## Elastic constant C13 and minimum optical phonon frequency across a set of crystals that contain iron

For this exercise we calculated the elastic constant C13 and minimum optical phonon frequency of 11 crystals that contain iron with EAM, using LAMMPS 22 Jul 2025, and collected the results in the table. The mean atomic mass is included for comparison. It is taken from the formula and does not depend on the calculations.

| crystal | C13 (GPa) | min. optical phonon at Γ (cm⁻¹) | mean atomic mass (u) |
|---|---|---|---|
| Fe3Co2Ni (P-3m1) | 86.88 | 136.47 | 57 |
| Fe8Co7Ni (P4/mmm) | 163.98 | 56.04 | 57 |
| Fe3Co10Pd (P3m1) | 109.73 | 27.24 | 62 |
| Fe3Co10Pt (P3m1) | 113.67 | 25.97 | 68 |
| FeCo3Ni3Pt (P-4m2) | 163.00 | 115.45 | 75 |
| Fe5Co6CuPt2 (P4mm) | 180.59 | 49.99 | 78 |
| Fe6AuPt (P4/mmm) | 135.62 | 84.10 | 91 |
| TiFeNi3Pt3 (P-4m2) | 179.70 | 90.61 | 108 |
| FeCo4Pt3 (I4/mmm) | 191.89 | 56.29 | 110 |
| Fe2Co3Au3 (P-4m2) | 147.70 | 75.83 | 110 |
| Fe3Co2Pt7 (P-4m2) | 213.94 | 63.01 | 138 |

- In most cases, the crystal with the higher mean atomic mass also has the higher elastic constant C13.
- The tendency does not hold for Fe2Co3Au3 and Fe5Co6CuPt2. The mean atomic mass of Fe2Co3Au3 is higher, 110 u against 78 u, but its elastic constant C13, 147.70 GPa, is lower than that of Fe5Co6CuPt2, 180.59 GPa.
- The elastic constant C13 is highest for Fe3Co2Pt7, at 213.94 GPa, and lowest for Fe3Co2Ni, at 86.88 GPa.
- Split the table into the 7 crystals that contain platinum and the rest. The mean elastic constant C13 is 168.34 GPa in the first group and 127.07 GPa in the second.